Crystals of space group I-4m2: density and elastic constant C33

The density and elastic constant C33 shown here for 16 crystals of space group I-4m2 were not measured but calculated, with Stillinger-Weber as implemented in LAMMPS. Unlike the other columns, the mean atomic mass was derived from the formula of each crystal rather than calculated.

| crystal | density (g/cm³) | C33 (GPa) | mean atomic mass (u) |
|---|---|---|---|
| Zn2CdS3 | 4.40 | 104.85 | 57 |
| Zn7Se2S5 | 4.44 | 116.09 | 55 |
| ZnCd6S7 | 4.76 | 106.58 | 69 |
| ZnCd4TeS4 | 5.06 | 92.69 | 77 |
| Cd7Se2S5 | 5.12 | 101.45 | 79 |
| Zn3Te2S | 5.25 | 92.86 | 81 |
| Cd5Te2S3 | 5.38 | 85.52 | 91 |
| Zn5Te3Se2 | 5.51 | 94.89 | 87 |
| Zn5Te4Se | 5.59 | 83.16 | 92 |
| Cd5TeSe4 | 5.78 | 81.56 | 101 |
| Cd3Hg2SeS4 | 6.15 | 95.73 | 95 |
| ZnHg2S3 | 6.71 | 96.82 | 94 |
| Zn3Hg2Te5 | 6.75 | 65.37 | 124 |
| ZnHg2Te3 | 7.39 | 61.07 | 142 |
| CdHg4Te5 | 7.64 | 57.85 | 155 |
| Hg5Te4Se | 8.13 | 58.80 | 159 |

In most cases, a higher mean atomic mass was accompanied by a lower elastic constant C33. This did not hold for ZnHg2S3 and ZnCd4TeS4. The mean atomic mass of ZnHg2S3, 94 u, exceeded that of ZnCd4TeS4, 77 u, but the elastic constant C33 of ZnHg2S3 was higher, at 96.82 GPa against 92.69 GPa. For the rest of the table the mean elastic constant C33 was 71.81 GPa, whereas for the 9 crystals that contain sulfur it was 99.18 GPa. The elastic constant C33 ranged from 57.85 GPa for CdHg4Te5 to 116.09 GPa for Zn7Se2S5.